For 11 crystals that contain zirconium I have put together the Fermi velocity, volume per atom and density of states near the Fermi level below. None of these numbers are measured. They come from r2SCAN calculations run in GPAW 26.7.0. Only the mean atomic mass is not a calculated value here. It is taken from the formula of each crystal.

| crystal | mean Fermi velocity (×10⁵ m/s) | volume per atom (Å³) | DOS within 0.2 eV of the Fermi level (states/eV per atom) | mean atomic mass (u) |
|---|---|---|---|---|
| ZrAl (P4/mmm) | 5.290 | 19.199 | 0.7 | 59.10 |
| ZrTi2 (P-6m2) | 2.396 | 18.887 | 1.0 | 62.32 |
| ZrTiGe2 (P-6m2) | 3.943 | 18.838 | 0.2 | 71.09 |
| ZrPt (CsCl type) | 5.623 | 18.661 | 1.0 | 143.15 |
| ZrCu (P4/nmm) | 5.042 | 17.332 | 0.6 | 77.39 |
| ZrTaSi2 (Pmmm) | 6.092 | 16.828 | 0.5 | 82.09 |
| ZrCo (CsCl type) | 5.350 | 16.532 | 0.5 | 75.08 |
| ZrMoSiC (R3m) | 3.036 | 14.520 | 0.3 | 56.82 |
| ZrTaB2 (P4/mmm) | 8.144 | 13.214 | 0.3 | 73.45 |
| ZrNbN2 (R-3m) | 8.431 | 11.319 | 0.4 | 53.04 |
| ZrTiN2 (R-3m) | 6.719 | 10.791 | 0.4 | 41.78 |

The volume per atom ranges from 10.791 Å³ for ZrTiN2 up to 19.199 Å³ for ZrAl. There is a tendency for a larger volume per atom to go with a lower Fermi velocity. It is a tendency, not a strict rule. Compare ZrPt with ZrMoSiC: the volume per atom is 18.661 Å³ for ZrPt and 14.520 Å³ for ZrMoSiC, so ZrPt has the larger volume per atom. Even so, its Fermi velocity of 5.623 ×10⁵ m/s is higher than the 3.036 ×10⁵ m/s of ZrMoSiC. The same kind of exception shows up for ZrAl and ZrTiGe2. Going by volume per atom, ZrAl is ahead with 19.199 Å³ to 18.838 Å³, and still its Fermi velocity of 5.290 ×10⁵ m/s is higher than the 3.943 ×10⁵ m/s we get for ZrTiGe2. Although ZrAl and ZrTi2 hardly differ in volume per atom (19.199 Å³, 18.887 Å³), they differ clearly in Fermi velocity (5.290 ×10⁵ m/s, 2.396 ×10⁵ m/s).